## Computed distance to the site's neighbours and substitution energy of oxygen-doped crystals

Each row of the table is one of 10 oxygen-doped crystals, and the columns give the distance to the site's neighbours and substitution energy. All values come from calculations with MACE-MPA-0+D3(BJ), run in MACE 0.3.16.

| crystal | crystal structure | defect | mean distance to neighbours (Å) | substitution energy (eV) |
|---|---|---|---|---|
| YSc2N3 | P2/m | O-doped, cell of 24 atoms | 2.345 | -3.37 |
| Al2Ga2PN3 | Pm | O-doped, cell of 32 atoms | 2.163 | -1.67 |
| Sc5InN6 | P2/m | O-doped, cell of 24 atoms | 2.276 | -2.98 |
| InSbS | C2/m | O-doped, cell of 36 atoms | 2.164 | -0.96 |
| Ge3N4 | I-43d | O-doped, cell of 28 atoms | 1.959 | -1.83 |
| Al2Se2BrCl | Pmm2 | O-doped, −1.2% biaxial strain in the (001) plane, cell of 24 atoms | 1.757 | -1.13 |
| YGa4InN6 | P3m1 | O-doped, cell of 36 atoms | 2.148 | -2.01 |
| In3P2N | Pm | O-doped, cell of 24 atoms | 2.321 | -2.49 |
| Sc2InN3 | P-3m1 | O-doped, cell of 24 atoms | 2.325 | -2.90 |
| Si3N4 | P6_3/m | O-doped, cell of 28 atoms | 1.805 | -1.86 |

Crystals with a larger distance to the site's neighbours mostly have a lower substitution energy, though not in every case. O-doped InSbS and O-doped Si3N4 go against this tendency. The distance to the site's neighbours of O-doped InSbS (2.164 Å) is larger than that of O-doped Si3N4 (1.805 Å), yet its substitution energy (-0.96 eV) is higher than the substitution energy of O-doped Si3N4 (-1.86 eV).

The substitution energy ranges from -3.37 eV for O-doped YSc2N3 to -0.96 eV for O-doped InSbS. For the 3 crystals in the table that contain scandium, the substitution energy averages -3.08 eV, while the remaining crystals average -1.71 eV. O-doped InSbS and O-doped YGa4InN6 are a useful pair to compare. Their distance to the site's neighbours is nearly equal, 2.164 Å and 2.148 Å, while the substitution energy differs clearly, -0.96 eV and -2.01 eV. The energies listed are for neutral defects. Atoms added or removed are exchanged with the pure elements.